## Results for crystals that contain calcium: mean nearest-neighbour distance and formation energy

For 9 crystals that contain calcium we calculated mean nearest-neighbour distance and formation energy with PBE, using the unnamed code, and collected the results in the table. The mean atomic mass needs no calculation, since the formula already fixes it.

| crystal | structure | mean nearest-neighbour distance (Å) | mean atomic mass (u) | formation energy (eV/atom) |
|---|---|---|---|---|
| CaLaSn | P6_3/mmc | 3.32 | 99 | −0.610 |
| CaLiY6 | P-6m2 | 3.54 | 73 | 0.165 |
| CaBr2 | rutile | 2.91 | 67 | −2.138 |
| Ca2Sn | P6_3/mmc | 3.28 | 66 | −0.646 |
| Sr2Ca2LiGaAs4 | Cm | 2.74 | 63 | −0.984 |
| CaTiSeO2 | P3m1 | 2.16 | 40 | −2.432 |
| CaMgTi2P4 | P4/mmm | 2.61 | 36 | −0.747 |
| Ca3Zn2O5 | R-3m | 2.29 | 33 | −2.241 |
| CaLi2Mn3O8 | R-3m | 1.91 | 25 | −2.041 |

No crystal here exceeds the mean nearest-neighbour distance of CaLiY6, which is 3.54 Å, and none falls below that of CaLi2Mn3O8, which is 1.91 Å. In most pairs, the crystal with the larger mean nearest-neighbour distance also has the higher mean atomic mass. Compare CaLiY6 with CaLaSn. With 3.54 Å, CaLiY6 has a larger mean nearest-neighbour distance than CaLaSn (3.32 Å), and still its mean atomic mass of 73 u is lower than that of CaLaSn, which is 99 u.